# Density and lattice parameter a for a set of crystals of space group P31m

Listed: density and lattice parameter a of 18 crystals of space group P31m, computed with r2SCAN+D3(BJ) in the unnamed plane-wave code.

```
crystal        density (g/cm³)  a (Å)
Zn6Sb3BrCl2               4.60  7.553
Al3Ga2InAs6               4.65  6.983
Zn6As3BrCl2               4.44  7.061
In6Sb2As3P                5.55  7.563
In6SbAs2P3                5.26  7.389
Zn3Hg3TeSe3S2             6.74  7.121
Pt6Te6SeS5                9.48  6.635
Zn6Bi3BrCl2               5.63  7.778
Al5GaTl6Se9S3             5.75  6.697
In6AsN5                   6.76  6.326
Zn6P3BrCl2                3.93  6.831
Pt6Te6Se5S                9.80  6.736
Ga12Te9Se2S               5.24  6.901
Al3In3SbAs3P2             4.57  7.162
Zn3Hg3Te2Se3S             6.84  7.292
Al3Ga2InN6                5.09  5.529
B6Sb5P                    5.88  6.223
AlGa2In3P6                4.25  6.903
```

At 7.778 Å, the lattice parameter a of Zn6Bi3BrCl2 is the largest in the table. The smallest is that of Al3Ga2InN6, at 5.529 Å. Knowing the density of a crystal here says little about its lattice parameter a. Going down a group in the series Zn6P3BrCl2 6.831 Å, Zn6As3BrCl2 7.061 Å, Zn6Sb3BrCl2 7.553 Å, Zn6Bi3BrCl2 7.778 Å, the lattice parameter a goes up at every step. The mean lattice parameter a is 7.273 Å for the 6 crystals that contain zinc and 6.754 Å for all others.